Table of crystals of space group P1 that contain oxygen with lattice parameter a and formation energy

For 11 crystals of space group P1 that contain oxygen I ran SevenNet-l3i5+D3(BJ) calculations in SevenNet 0.13.0. The table gives the resulting lattice parameter a and formation energy. The mean atomic mass column comes straight from the formula.

| crystal | a (Å) | mean atomic mass (u) | formation energy (eV/atom) |
|---|---|---|---|
| ZrTi2Si3O12 | 5.329 | 25.73 | -2.89 |
| Mg3ZnSi2Ge2O12 | 5.094 | 26.59 | -2.39 |
| SiGeO4 | 5.116 | 27.45 | -2.21 |
| ZrTi3O8 | 4.915 | 30.23 | -3.12 |
| Mg3ZnSi2Sn2O12 | 5.227 | 31.19 | -2.29 |
| HfTiSi2N4O2 | 5.249 | 37.06 | -1.83 |
| Mg6Zn4CdHgO12 | 6.262 | 38.01 | -1.92 |
| ZrHfSi2N4O2 | 5.345 | 41.39 | -1.82 |
| HfSi2PbN4O2 | 5.387 | 52.99 | -1.16 |
| BaSr3Sn4O8 | 5.099 | 62.69 | -2.11 |
| Ba3SrSn4O8 | 5.212 | 68.90 | -2.10 |

The formation energy and the lattice parameter a tend to rise together in this table. Compare BaSr3Sn4O8 and ZrTi2Si3O12. The formation energy of BaSr3Sn4O8 is higher (-2.11 eV/atom against -2.89 eV/atom), but its lattice parameter a, 5.099 Å, is smaller than that of ZrTi2Si3O12, 5.329 Å.

The lattice parameter a is largest for Mg6Zn4CdHgO12, with 6.262 Å, and smallest for ZrTi3O8, with 4.915 Å. 3 crystals contain zinc. Their lattice parameter a averages 5.528 Å, against 5.207 Å for the remaining ones.